## Change in volume per atom and distance to the site's neighbours for zirconium-doped crystals

Unnamed-code calculations with r2SCAN gave the change in volume per atom and distance to the site's neighbours of the 7 zirconium-doped crystals tabulated below.

| crystal | crystal structure | defect | change in volume (%) | mean distance to neighbours (Å) |
|---|---|---|---|---|
| NaBi | P4/mmm | Zr-doped, cell of 32 atoms | 0.913 | 3.35 |
| Hf5TiN6 | P-3m1 | Zr-doped, cell of 48 atoms | 0.158 | 2.28 |
| SrTiO3 | I4/mcm | Zr-doped, cell of 40 atoms | -1.448 | 2.59 |
| LaTiO3 | Pnma | Zr-doped, cell of 40 atoms | 2.103 | 2.08 |
| Hf3InN4 | Pm-3m | Zr-doped, cell of 64 atoms | 0.148 | 2.33 |
| HfN | rock salt | Zr-doped, cell of 54 atoms | 0.177 | 2.30 |
| Ti5Nb | P6/mmm | Zr-doped, cell of 36 atoms | 1.109 | 3.04 |

No clear link between distance to the site's neighbours and change in volume per atom appears here. The change in volume per atom is largest for Zr-doped LaTiO3 and smallest for Zr-doped SrTiO3, at 2.103 % and -1.448 %.